## Electron affinity and band gap: calculated values for films with (100) faces

The table lists the electron affinity and band gap of 9 films with (100) faces, calculated with PBEsol+D3(BJ) in SIESTA 5.4.2. The structures were not relaxed with the method used here but were obtained earlier with PBEsol.

| crystal | crystal structure | film | electron affinity (eV) | band gap (eV) |
|---|---|---|---|---|
| GaInP2(100) | Pmn2_1 | 8.0 Å | 3.956 | 1.303 |
| AlGa2Sb3(100) | Imm2 | 4.3 Å | 3.629 | 1.198 |
| Ga2O3(100) | C2/m | 11.9 Å | 4.927 | 2.128 |
| Ga2InSb2P(100) | I-4m2 | 8.5 Å | 4.170 | 0.185 |
| MgGeO3(100) | Pnma | 5.1 Å | 3.978 | 2.089 |
| SnO2(100) | I4/m | 10.7 Å | 6.364 | 0.807 |
| KCuS2(100) | Cmcm | 5.4 Å | 3.585 | 0.756 |
| NaAgO2(100) | C2/m | 11.2 Å | 4.903 | 0.551 |
| Ag2GeS3(100) | Cmc2_1 | 5.8 Å | 4.122 | 1.580 |

The table shows no clear relation between electron affinity and band gap. Although the electron affinity of GaInP2(100) (3.956 eV) is close to that of MgGeO3(100) (3.978 eV), the band gap of GaInP2(100) is 1.303 eV, clearly different from the 2.089 eV of MgGeO3(100). No crystal in the table exceeds the electron affinity of SnO2(100), which is 6.364 eV, and none falls below that of KCuS2(100), which is 3.585 eV. The 4 crystals that contain oxygen have a mean electron affinity of 5.043 eV. For the others the mean is 3.892 eV.